**A table of maximum atomic spin moment and gap between filled and empty levels for gold-doped crystals**

The table below collects the maximum atomic spin moment and gap between filled and empty levels of 10 gold-doped crystals, all of them calculated with PBEsol in GPAW.

| crystal | crystal structure | defect | max. spin moment of an atom (μB) | gap between filled and empty levels (eV) |
|---|---|---|---|---|
| MgMnO3 | R-3 | Au-doped, cell of 40 atoms | 2.646 | 0.000 |
| SiS2 | I-42d | Au-doped, cell of 24 atoms | 0.115 | 0.000 |
| K4ZnAs2 | R-3m | Au-doped, cell of 28 atoms | 0.114 | 0.000 |
| MgZnGe2O6 | R3 | Au-doped, cell of 40 atoms | 0.496 | 0.000 |
| Mn2SiS4 | Pnma | Au-doped, cell of 28 atoms | 4.176 | 0.000 |
| MgCdSn2O6 | R3 | Au-doped, cell of 40 atoms | 0.509 | 0.160 |
| ZnCl2 | I-42d | Au-doped, cell of 30 atoms | 0.410 | 0.267 |
| CsCdBr3 | P6_3/mmc | Au-doped, cell of 30 atoms | 0.357 | 0.318 |
| MgCdCl4 | I-4 | Au-doped, cell of 30 atoms | 0.415 | 0.330 |
| BeF2 | P6_222 | Au-doped, cell of 27 atoms | 0.604 | 0.753 |

In this table the gap between filled and empty levels does not follow the maximum atomic spin moment in any evident manner.